For 19 crystals of space group Pmm2 that contain nitrogen, the volume per atom, bulk modulus, transverse speed of sound and formation energy were calculated with PET-OMAD-S using UPET. The results are collected in the following table.

| crystal | volume per atom (Å³) | bulk modulus (GPa) | transverse speed of sound (km/s) | formation energy (eV/atom) |
|---|---|---|---|---|
| ZrTiTa2N4 | 10.478 | 274.9 | 3.74 | -1.621 |
| Zr3Ti3C2N4 | 10.843 | 241.0 | 4.95 | -1.610 |
| HfTi3C2N2 | 10.202 | 253.2 | 4.80 | -1.492 |
| ZrNbN2 | 11.316 | 262.0 | 4.49 | -1.473 |
| TaNbN2 | 10.654 | 306.4 | 4.09 | -1.361 |
| Ta5NbN6 | 10.640 | 312.4 | 3.76 | -1.357 |
| TaVN2 | 9.579 | 307.6 | 4.37 | -1.328 |
| NbVN2 | 9.566 | 305.1 | 5.29 | -1.314 |
| Ta5MoN6 | 10.510 | 322.5 | 3.71 | -1.232 |
| Ta3VW2N6 | 10.136 | 335.2 | 3.71 | -1.049 |
| TaMoN2 | 10.264 | 330.2 | 3.72 | -0.948 |
| VWN2 | 9.279 | 337.1 | 3.95 | -0.926 |
| TaNbW2C2N2 | 10.497 | 336.7 | 3.98 | -0.750 |
| Ti2WMoCN | 12.191 | 209.2 | 3.15 | -0.710 |
| TiRuMo2CN | 11.702 | 244.8 | 3.69 | -0.387 |
| Al4SbAs2N | 20.070 | 78.9 | 2.78 | -0.334 |
| AlGaSbN | 18.233 | 76.1 | 2.51 | -0.184 |
| Ga4SbAs2N | 20.542 | 75.5 | 2.48 | -0.095 |
| GaInSbN | 20.943 | 67.8 | 1.66 | 0.074 |

On the whole, the transverse speed of sound is lower where the formation energy is higher, though the tendency is not strict. Comparing NbVN2 with ZrTiTa2N4 gives a counterexample. The formation energy is higher for NbVN2 (-1.314 eV/atom against -1.621 eV/atom), while the transverse speed of sound is higher (5.29 km/s against 3.74 km/s).

Another exception concerns TaNbW2C2N2 and Ta5MoN6. Of the two, TaNbW2C2N2 has the higher formation energy, -0.750 eV/atom as opposed to -1.232 eV/atom. Its transverse speed of sound, however, is higher than that of Ta5MoN6, at 3.98 km/s against 3.71 km/s. Of the crystals in the table, GaInSbN has the highest formation energy (0.074 eV/atom) and ZrTiTa2N4 the lowest (-1.621 eV/atom). Of the crystals in the table, 3 contain gallium. Their mean formation energy is -0.068 eV/atom, while that of the other crystals is -1.118 eV/atom.